### A survey of band gaps in crystals that contain phosphorus

Calculations with PBEsol0 in PySCF supplied the band gaps for the 9 crystals that contain phosphorus listed here. The geometries were not optimised in these calculations but taken from an earlier relaxation with PBEsol. The mean atomic mass in the table is not a result of the calculations. It follows directly from the chemical formula.

| crystal | structure | band gap (eV) | mean atomic mass (u) |
|---|---|---|---|
| GaBP2 | P-4m2 | 1.66 | 35.6 |
| Al2AsP | R3m | 2.69 | 40.0 |
| K2CuP | Cmcm | 2.48 | 43.2 |
| AlInP2 | P-4m2 | 2.88 | 50.9 |
| K2AgP | Cmcm | 2.33 | 54.3 |
| LaAlAsP | P3m1 | 1.28 | 67.9 |
| K2AuP | Cmcm | 1.97 | 76.5 |
| In3As2P | I-4m2 | 0.99 | 87.5 |
| In4SbAs2P | Pmm2 | 0.55 | 95.2 |

Where the band gap is larger, the mean atomic mass is generally lower. One departure from the rule concerns AlInP2 and GaBP2. Although AlInP2 has the larger band gap (2.88 eV, compared with 1.66 eV), its mean atomic mass of 50.9 u is higher than the 35.6 u of GaBP2.

For the 4 members of the table that contain arsenic, the mean band gap comes to 1.38 eV. The other crystals reach a mean of 2.26 eV. Of all the entries, AlInP2 shows the largest band gap and In4SbAs2P the smallest: 2.88 eV against 0.55 eV.